Computed band gap, effective electron mass and effective hole mass for crystals of space group R3m

For 11 crystals of space group R3m, we calculated the band gap, effective electron mass and effective hole mass with GLLB-SC, using GPAW 26.7.0. The results are collected in the table below. We used structures that had previously been relaxed with r2SCAN. The mean atomic mass in the table is not a calculated quantity. It follows directly from the chemical formula.

| crystal | band gap (eV) | mean atomic mass (u) | electron mass (mₑ) | hole mass (mₑ) |
|---|---|---|---|---|
| AgCNO | 3.882 | 37.47 | 0.718 | 1.36 |
| SrPH | 2.196 | 39.87 | 0.440 | 0.42 |
| SrAsH | 1.859 | 54.52 | 0.410 | 0.34 |
| B2SbAs | 1.046 | 54.58 | 0.305 | 0.22 |
| Zn2SeS | 2.623 | 60.45 | 0.161 | 0.33 |
| Ga2AsP | 1.780 | 61.34 | 0.111 | 0.18 |
| BeHgS2 | 1.845 | 68.43 | 0.187 | 0.46 |
| SrSbH | 1.149 | 70.13 | 0.376 | 0.28 |
| ZnHgS2 | 1.235 | 82.52 | 0.113 | 0.29 |
| ZnPbS2 | 1.963 | 84.17 | 0.348 | 0.75 |
| Tl3BiSe3 | 1.982 | 151.29 | 0.515 | 0.49 |

Of all the entries, AgCNO reaches the largest effective electron mass (0.718 mₑ), while Ga2AsP has the smallest effective electron mass (0.111 mₑ). On the whole, the effective electron mass rises with the effective hole mass.

One departure concerns BeHgS2 and SrSbH. With 0.46 mₑ, BeHgS2 has a larger effective hole mass than SrSbH with 0.28 mₑ, but its effective electron mass is smaller: 0.187 mₑ compared with 0.376 mₑ. The mean effective electron mass is 0.202 mₑ among the 4 entries that contain sulfur and 0.411 mₑ among those that do not. In the series SrPH 0.440 mₑ, SrAsH 0.410 mₑ, SrSbH 0.376 mₑ, where only one element changes down its group, the effective electron mass decreases step by step.